## Calculated outward shift of the neighbours, maximum shift of a host atom and defect formation energy for indium vacancies in crystals that contain nitrogen

We calculated outward shift of the neighbours, maximum shift of a host atom and defect formation energy for 10 indium vacancies in crystals that contain nitrogen with MACE-MPA-0 in MACE, and the results are collected in the table below.

| crystal | crystal structure | defect | mean outward shift of neighbours (Å) | max. shift of a host atom (Å) | defect formation energy (eV) |
|---|---|---|---|---|---|
| ScInN2 | Pmm2 | In vacancy (site 3 of 3), cell of 23 atoms | 0.1 | 0.17 | 2.602 |
| Y2ScInN4 | I4/mmm | In vacancy, cell of 31 atoms | 0.1 | 0.14 | 3.164 |
| In2PN | R3m | In vacancy (next to 3 N and 1 P), cell of 27 atoms | 0.3 | 0.50 | 2.590 |
| Al4InN5 | R3m | In vacancy, cell of 39 atoms | 0.0 | 0.18 | 4.682 |
| Al2GaInN4 | Pm | In vacancy, cell of 31 atoms | 0.1 | 0.24 | 5.100 |
| YScInN3 | Imm2 | In vacancy, cell of 29 atoms | 0.1 | 0.15 | 2.857 |
| GaInN2 | P-4m2 | In vacancy, cell of 31 atoms | 0.1 | 0.21 | 4.997 |
| Sc2GaIn2N5 | R3m | In vacancy (site 2 of 2), cell of 29 atoms | 0.1 | 0.17 | 1.555 |
| InAlN2 | I-42d | In vacancy, cell of 31 atoms | 0.2 | 0.19 | 5.408 |
| In3SbAsN | P3m1 | In vacancy (next to 1 As and 3 Sb), cell of 23 atoms | -0.5 | 0.55 | 0.504 |

Knowing the defect formation energy of a crystal here tells you little about its maximum shift of a host atom.